The table lists the density, volume per atom and formation energy of 21 crystals that contain tellurium, calculated with rVV10 in VASP 6.6.1. The mean atomic mass is not a calculated result but follows directly from the chemical formula.

<table>
<tr><th>crystal</th><th>density (g/cm³)</th><th>volume per atom (Å³)</th><th>formation energy (eV/atom)</th><th>mean atomic mass (u)</th></tr>
<tr><td>Sr2Bi2Te5 (P-3m1)</td><td>5.9</td><td>38.443</td><td>-0.60</td><td>137</td></tr>
<tr><td>CdSnTe2 (P4mm)</td><td>5.9</td><td>34.127</td><td>-0.06</td><td>122</td></tr>
<tr><td>Pb2TeSe (Pmc2_1)</td><td>7.7</td><td>33.697</td><td>-0.46</td><td>155</td></tr>
<tr><td>Bi8TeSe3 (P3m1)</td><td>8.4</td><td>33.604</td><td>-0.14</td><td>170</td></tr>
<tr><td>ZrSn3Te8 (P-3m1)</td><td>6.2</td><td>33.014</td><td>-0.26</td><td>122</td></tr>
<tr><td>Sn3Te5Se (R3)</td><td>6.2</td><td>31.906</td><td>-0.15</td><td>119</td></tr>
<tr><td>Sn2TeSe (Pmc2_1)</td><td>5.8</td><td>31.803</td><td>-0.36</td><td>111</td></tr>
<tr><td>InSbTe2Se (R3m)</td><td>6.0</td><td>31.532</td><td>-0.24</td><td>114</td></tr>
<tr><td>BiTeS2 (C2)</td><td>5.4</td><td>30.624</td><td>-0.23</td><td>100</td></tr>
<tr><td>GeTe (R-3m)</td><td>5.5</td><td>30.159</td><td>-0.10</td><td>100</td></tr>
<tr><td>ZrTeSe (P-3m1)</td><td>5.7</td><td>28.831</td><td>-1.07</td><td>99</td></tr>
<tr><td>AsTeS2 (P1)</td><td>3.9</td><td>28.517</td><td>-0.10</td><td>67</td></tr>
<tr><td>GeTe (rock salt)</td><td>5.9</td><td>28.391</td><td>-0.10</td><td>100</td></tr>
<tr><td>Au2Ge2Te5 (P-3m1)</td><td>7.9</td><td>27.321</td><td>-0.05</td><td>131</td></tr>
<tr><td>WTe2 (Pmn2_1)</td><td>8.9</td><td>27.222</td><td>0.00</td><td>146</td></tr>
<tr><td>WTe2 (CdI2 type)</td><td>9.0</td><td>26.976</td><td>0.22</td><td>146</td></tr>
<tr><td>WMoTe4 (P-6m2)</td><td>8.2</td><td>26.764</td><td>-0.07</td><td>132</td></tr>
<tr><td>Si2Te (Cmcm)</td><td>3.8</td><td>26.497</td><td>0.04</td><td>61</td></tr>
<tr><td>W2Te3Se (P-3m1)</td><td>9.0</td><td>25.415</td><td>-0.06</td><td>138</td></tr>
<tr><td>W2Te3Se (P3m1)</td><td>9.0</td><td>25.396</td><td>-0.06</td><td>138</td></tr>
<tr><td>TaFeTe2Se2 (P-6m2)</td><td>7.5</td><td>23.867</td><td>-0.35</td><td>108</td></tr>
</table>

In general, a higher density goes with a higher mean atomic mass in this table, although the relation does not hold for every pair. An exception to this tendency is TaFeTe2Se2: its density is higher than that of Sr2Bi2Te5 (7.5 g/cm³ against 5.9 g/cm³), yet its mean atomic mass is lower (108 u against 137 u). For Sr2Bi2Te5, the mean atomic mass is higher than for TaFeTe2Se2, yet the density is lower. This follows from the larger volume per atom of Sr2Bi2Te5, 38.443 Å³ compared with 23.867 Å³. The 5 crystals that contain tungsten have a mean density of 8.8 g/cm³, the remaining ones a mean of 6.1 g/cm³.